Band gaps of crystals that contain copper

The band gaps given here for 8 crystals that contain copper are results of r2SCAN calculations run in GPAW. Structure relaxation had been done separately with r2SCAN+D3(BJ). The mean atomic mass is given by the composition and needs no calculation.

\begin{tabular}{lrrr}
\hline
crystal & structure & mean atomic mass (u) & band gap (eV) \\
\hline
InCuI4 & C2/m & 114.33 & 0.25 \\
InCuCl4 & C2/m & 53.36 & 0.89 \\
CuGeH12N2O6 & P-1 & 12.38 & 1.63 \\
CuBiSCl2 & Cmcm & 75.10 & 0.79 \\
CuSnH12N2O6 & P-1 & 14.47 & 1.70 \\
CuPbH12N2O6 & P-1 & 18.49 & 1.51 \\
InCuBr4 & C2/m & 83.00 & 0.69 \\
CuSiH12N2O6 & P-1 & 10.35 & 1.56 \\
\hline
\end{tabular}

Most crystals with a larger band gap show a lower mean atomic mass. CuSnH12N2O6 and CuSiH12N2O6 are one exception to this tendency: CuSnH12N2O6 has the larger band gap (1.70 eV against 1.56 eV), yet its mean atomic mass is higher (14.47 u against 10.35 u). Crystals that contain oxygen, 4 in number, have a mean band gap of 1.60 eV, while the rest average 0.66 eV.